We ran PBEsol+U calculations in VASP for 12 crystals that contain magnesium and report their minimum direct gaps in the following table. The crystal structures were relaxed beforehand with PBE, a different method from the one used for these values. Unlike the other columns, the mean atomic mass is simply worked out from the formula.

\begin{tabular}{lrr}
\hline
crystal & mean atomic mass (u) & minimum direct gap (eV) \\
\hline
Mg2HfTiO6 (P4/mmm) & 37 & 1.02 \\
MgZn3O4 (R-3m) & 36 & 1.89 \\
Mg2Zn3Te3Se2 (R3m) & 79 & 0.73 \\
MgZn3S4 (R-3m) & 44 & 0.69 \\
MgZnF4 (P-42\_1m) & 28 & 5.23 \\
MgZnCd2O4 (P3m1) & 47 & 0.44 \\
Mg3Zn2O5 (R-3m) & 28 & 3.02 \\
Mg2HfSnO6 (R3) & 44 & 3.66 \\
MgTiO3 (R-3) & 24 & 3.87 \\
MgZn2Cd3O6 (Cm) & 49 & 0.42 \\
MgZnO2 (P4/mmm) & 30 & 2.67 \\
MgZn3O4 (I-42m) & 36 & 1.86 \\
\hline
\end{tabular}

- The minimum direct gap ranges from 0.42 eV for MgZn2Cd3O6 to 5.23 eV for MgZnF4.
- In most cases, the crystal with the larger minimum direct gap has the lower mean atomic mass.
- An example that does not fit is Mg2HfSnO6, whose minimum direct gap (3.66 eV) is larger than that of MgZn3O4 (R-3m) (1.89 eV), although its mean atomic mass (44 u) is higher than that of MgZn3O4 (R-3m) (36 u).